Listed below are 12 point defects in crystals that contain cobalt together with their density of states near the Fermi level and maximum atomic spin moment, as obtained from calculations with r2SCAN in GPAW 26.7.0.

<table>
<tr><th>crystal</th><th>crystal structure</th><th>defect</th><th>DOS within 0.4 eV of the Fermi level (states/eV per atom)</th><th>max. spin moment of an atom (μB)</th></tr>
<tr><td>FeCo2O4</td><td>Imma</td><td>12.5% Mn</td><td>0.19</td><td>4.3</td></tr>
<tr><td>Cs2CoF6</td><td>Fm-3m</td><td>Ni-doped, cell of 36 atoms</td><td>0.07</td><td>3.5</td></tr>
<tr><td>Co</td><td>fcc</td><td>Zn-doped, cell of 27 atoms</td><td>0.74</td><td>1.9</td></tr>
<tr><td>YCo5</td><td>P6/mmm</td><td>10% Zn</td><td>0.89</td><td>1.9</td></tr>
<tr><td>TiAlCo4</td><td>F-43m</td><td>Co-on-Al antisite, cell of 24 atoms</td><td>0.91</td><td>1.8</td></tr>
<tr><td>HfCo2</td><td>cubic Laves</td><td>Co-on-Hf antisite, cell of 24 atoms</td><td>0.87</td><td>1.8</td></tr>
<tr><td>FeCo2NiB4</td><td>Amm2</td><td>N interstitial, cell of 25 atoms</td><td>0.40</td><td>1.6</td></tr>
<tr><td>TiCo2</td><td>cubic Laves</td><td>Co vacancy, cell of 23 atoms</td><td>1.09</td><td>1.5</td></tr>
<tr><td>TaAlCo2</td><td>Heusler</td><td>far pair of Ir dopants, cell of 32 atoms</td><td>0.19</td><td>1.3</td></tr>
<tr><td>BaCoO3</td><td>P6_3/mmc</td><td>Ba vacancy, cell of 29 atoms</td><td>0.31</td><td>1.0</td></tr>
<tr><td>CoS2</td><td>Pa-3</td><td>Co vacancy, cell of 23 atoms</td><td>0.30</td><td>0.9</td></tr>
<tr><td>Al3CoCuIr</td><td>P4mm</td><td>Cu vacancy, cell of 23 atoms</td><td>0.26</td><td>0.8</td></tr>
</table>

No clear relation between density of states near the Fermi level and maximum atomic spin moment can be seen in this table. The highest density of states near the Fermi level in the table belongs to the Co vacancy in TiCo2 (1.09 states/eV per atom), whereas the lowest density of states near the Fermi level is found for Ni-doped Cs2CoF6 (0.07 states/eV per atom).